Computed density and mean nearest-neighbour distance of crystals of three elements

The following table collects the calculated density and mean nearest-neighbour distance of 12 crystals of three elements. The calculations were carried out in VASP at the LDA level. Mean atomic masses are included for reference. They are fixed by the formula and are not calculated quantities.

| crystal | structure | density (g/cm³) | mean atomic mass (u) | mean nearest-neighbour distance (Å) |
|---|---|---|---|---|
| Cs2TeCl6 | Fm-3m | 3.921 | 67.35 | 2.763 |
| ZrWGe | Ima2 | 11.473 | 115.90 | 2.653 |
| AlGa3Sb4 | Pmm2 | 5.354 | 90.40 | 2.627 |
| MnSiSb2 | P3m1 | 5.350 | 81.64 | 2.558 |
| Al2BiAs | R3m | 5.268 | 84.47 | 2.522 |
| Zn3CoAu | P3m1 | 10.426 | 90.41 | 2.426 |
| Ga2InN3 | P-3m1 | 8.036 | 49.38 | 2.154 |
| Al3InC3 | P-6m2 | 4.149 | 33.11 | 2.005 |
| MgTiB4 | Pmmm | 3.703 | 19.24 | 1.949 |
| MgGeO3 | R-3 | 5.065 | 28.99 | 1.887 |
| VCrO4 | Cmmm | 5.006 | 27.82 | 1.882 |
| TiSi3O8 | C2 | 2.145 | 21.68 | 1.628 |

Crystals with a higher density tend to have a higher mean atomic mass as well. Of Ga2InN3 and Al2BiAs, it is Ga2InN3 that has the higher density (8.036 g/cm³, against 5.268 g/cm³ for Al2BiAs). Its mean atomic mass, however, is lower: 49.38 u against 84.47 u. The lower density of Al2BiAs follows from the space its atoms take up. Its volume per atom is 26.6 Å³, against 10.2 Å³ for Ga2InN3, and this outweighs the greater mean atomic mass of Al2BiAs. The highest density in the table belongs to ZrWGe, with 11.473 g/cm³, and the lowest to TiSi3O8, with 2.145 g/cm³. The densities obtained with LDA are usually slightly too high, since the volumes it gives are slightly smaller than measured.